Here you will find calculated values of the band gaps for 13 crystals of three elements. The calculations were done with HSE06@PBE in GPAW. All crystal structures in this set come from an earlier relaxation with PBEsol. The mean atomic mass in the table is not a result of the calculations. It follows directly from the chemical formula.

```
crystal                    mean atomic mass (u)  band gap (eV)
AlHO2 (Pa-3)                                 15          7.330
Na3LiO2 (Pn-3m)                              18          3.971
Zr3N2O3 (Cmc2_1)                             44          4.274
Zn4SiS6 (Cc)                                 44          2.739
MgIn2O4 (spinel)                             45          3.455
LaOF (R-3m)                                  58          6.583
Cs3TaO8 (I-42m)                              59          5.585
In3BP4 (P-43m)                               60          1.091
CsSnF3 (cubic perovskite)                    62          2.232
LaSeO (Cmce)                                 78          1.170
Ag2BrCl (P4/mmm)                             83          1.864
Zn2TeSe (Pmc2_1)                             84          2.024
Mg3Ag2Te4 (P-43m)                            89          1.722
```

As a general tendency, the band gap is smaller where the mean atomic mass is higher. Zn2TeSe and In3BP4 go against this tendency. The mean atomic mass of Zn2TeSe (84 u) is higher than that of In3BP4 (60 u), yet its band gap (2.024 eV) is larger than the band gap of In3BP4 (1.091 eV).